Calculations with PET-OMat-S in UPET 0.3.1 provide the substitution energy and change in volume per atom of the 8 aluminium-doped crystals shown in the table below.

| crystal | crystal structure | defect | substitution energy (eV) | change in volume (%) |
|---|---|---|---|---|
| IrO2 | P4_2/mnm | Al-doped, cell of 24 atoms | −5.5 | −2.00 |
| HfGe5N8 | I-4 | Al-doped, cell of 28 atoms | −1.9 | −0.06 |
| MnCo2Ge | Heusler | Al-doped, cell of 32 atoms | −0.6 | −0.29 |
| W4Si5Ge3 | Amm2 | Al-doped, cell of 24 atoms | −0.6 | −0.15 |
| Ag | fcc | Al-doped, cell of 27 atoms | −0.4 | −0.74 |
| Ni4As3Se5 | R3 | Al-doped, cell of 24 atoms | 0.0 | 2.65 |
| SiGe5 | P3m1 | Al-doped, cell of 24 atoms | 0.2 | 0.94 |
| Si | diamond | Al-doped, cell of 54 atoms | 0.7 | 0.68 |

The substitution energy ranges from −5.5 eV for Al-doped IrO2 to 0.7 eV for Al-doped Si. The table shows a broad tendency for the change in volume per atom to follow the substitution energy: where the substitution energy is higher, the change in volume per atom is usually larger too. Al-doped Ag departs from this trend. Its substitution energy is higher than that of Al-doped HfGe5N8 (−0.4 eV against −1.9 eV), yet its change in volume per atom is smaller (−0.74 % against −0.06 %). A similar exception is presented by Al-doped Si and Al-doped Ni4As3Se5. Of the two, Al-doped Si has the higher substitution energy (0.7 eV and 0.0 eV, respectively), while its change in volume per atom of 0.68 % is nonetheless smaller than the value of 2.65 % obtained for Al-doped Ni4As3Se5. A mean substitution energy of 0.1 eV is found for the 3 crystals that contain silicon, as against −1.7 eV for the rest of the table.